## Comparing defect formation energy and density of states near the Fermi level across point defects in crystals that contain zirconium

The table gives calculated defect formation energy and density of states near the Fermi level for 8 point defects in crystals that contain zirconium. The calculations were done in VASP 6.6.1 at the PBE level.

```
crystal,crystal structure,defect,defect formation energy (eV),DOS within 0.4 eV of the Fermi level (states/eV per atom)
Zr,hcp,"H interstitial, cell of 37 atoms",-0.4,1.1
ZrTi7N4,Amm2,"Ti vacancy (site 2 of 4), cell of 23 atoms",3.5,0.6
ZrAs,rock salt,"O interstitial, cell of 33 atoms",-1.8,0.5
ZrTi3N4,Cmmm,"B interstitial, cell of 33 atoms",4.2,0.4
Zr2TiN3,P-3m1,"B interstitial, cell of 25 atoms",4.1,0.4
Zr3TiN4,Pmmm,"H interstitial, cell of 33 atoms",1.5,0.4
ZrTiN2,R-3m,"Ti vacancy, cell of 31 atoms",3.5,0.3
ZrTaC2,R-3m,"Zr-on-Ta antisite, cell of 28 atoms",-0.4,0.3
```

Knowing the density of states near the Fermi level of a crystal in this table does not tell us much about its defect formation energy.

The defect energies are for neutral defects, where atoms are exchanged with the pure elements.